# Crystals that contain arsenic: volume per atom and transverse speed of sound

The table lists the volume per atom and transverse speed of sound of 13 crystals that contain arsenic, calculated with MACE-MPA-0+D3(BJ) in MACE.

| crystal | volume per atom (Å³) | transverse speed of sound (km/s) |
|---|---|---|
| In3SbAs2 (Cmc2_1) | 30.5 | 1.849 |
| GaIn4As5 (Imm2) | 27.6 | 2.009 |
| In3AsP2 (P6_3mc) | 26.8 | 2.247 |
| GaIn3As3P (Amm2) | 26.6 | 2.110 |
| Al3BiAs2 (Imm2) | 25.2 | 2.338 |
| Al3In2As4P (Imm2) | 24.3 | 2.610 |
| Al2Ga2SbAs3 (Cmm2) | 24.1 | 2.579 |
| Al6SbAs5 (P3m1) | 23.6 | 2.921 |
| La2AsN (Fd-3m) | 22.8 | 2.384 |
| Al3AsP2 (P3m1) | 20.9 | 3.735 |
| Al4AsP3 (Amm2) | 20.7 | 3.868 |
| Al4As2PN (I-4) | 18.2 | 3.383 |
| Be2SiGeAsP3 (P1) | 17.2 | 3.842 |

Crystals with a larger volume per atom mostly have a lower transverse speed of sound. Compare Al3In2As4P and La2AsN. The volume per atom of Al3In2As4P is larger, 24.3 Å³ against 22.8 Å³, yet its transverse speed of sound of 2.610 km/s is higher than the 2.384 km/s of La2AsN.